The table lists band gaps for 8 crystals that contain antimony, calculated with PBE in GPAW. Structures were relaxed beforehand with PBEsol. The mean atomic mass is derived from the composition alone, not from the calculations.

| crystal | structure | mean atomic mass (u) | band gap (eV) |
|---|---|---|---|
| BaSb2O6 | P-31m | 53.0 | 3.11 |
| K3Sb | P6_3/mmc | 59.8 | 0.47 |
| Al6Sb3AsP2 | Cm | 55.3 | 0.44 |
| Ga3Sb2As | Cc | 87.9 | 0.15 |
| AuSb2 | Pa-3 | 146.8 | 0.00 |
| GaIn2SbAsP | Pm | 87.8 | 0.00 |
| AlSb | rock salt | 74.4 | 0.00 |
| Nb6AlSb | Pm-3 | 88.3 | 0.00 |

The mean atomic mass and the band gap tend to move in opposite directions across the table. Counterexample: Ga3Sb2As, mean atomic mass 87.9 u, band gap 0.15 eV, against AlSb, mean atomic mass 74.4 u, band gap 0.00 eV. The mean atomic mass is higher for Ga3Sb2As, the band gap larger.